Results for sheets that contain bromine: energy above the bulk, electron affinity and mean nearest-neighbour distance

The table below lists the energy above the bulk, electron affinity and mean nearest-neighbour distance of 19 sheets that contain bromine, which we calculate with PBE+D3(BJ) in VASP.

| crystal | form | energy above the bulk (J/m²) | electron affinity (eV) | mean nearest-neighbour distance (Å) |
|---|---|---|---|---|
| Mg2SnBr6 | 2 layers | 0.187 | 3.44 | 2.714 |
| LiCuBr2 | 4 layers | 0.305 | 3.47 | 2.481 |
| AuBr | 3 layers | 0.308 | 3.69 | 2.488 |
| SrPbI2Br2 | single layer | 0.160 | 3.78 | 3.118 |
| CuTeBr | 2 layers | 0.409 | 4.20 | 2.497 |
| SbBr3 | 4 layers | 0.191 | 4.21 | 2.759 |
| CdBr2 | 3 layers | 0.212 | 4.25 | 2.800 |
| Nb3Br8 | 2 layers | 0.336 | 4.26 | 2.621 |
| InBr3 | single layer | 0.184 | 4.34 | 2.712 |
| InSb2Se4Br | 2 layers | 0.494 | 4.37 | 2.691 |
| NbAlBr2N2 | single layer | 0.362 | 4.38 | 2.190 |
| LiBiBr4 | 2 layers | 0.206 | 4.45 | 2.784 |
| GaAgBr4 | single layer | 0.230 | 4.60 | 2.597 |
| AgSbBr4 | 3 layers | 0.225 | 4.64 | 2.814 |
| GaSBr | 2 layers | 0.258 | 4.93 | 2.459 |
| GdYBr6 | 2 layers | 0.184 | 5.11 | 2.801 |
| NiBr2 | 3 layers | 0.267 | 5.26 | 2.530 |
| CdGeBr6 | single layer | 0.199 | 5.45 | 2.553 |
| TiBrN | single layer | 0.288 | 5.62 | 2.201 |

The table shows no clear relation between the electron affinity and the mean nearest-neighbour distance. NbAlBr2N2 and LiBiBr4 have nearly the same electron affinity, 4.38 eV and 4.45 eV, but their mean nearest-neighbour distance differs clearly: 2.190 Å against 2.784 Å.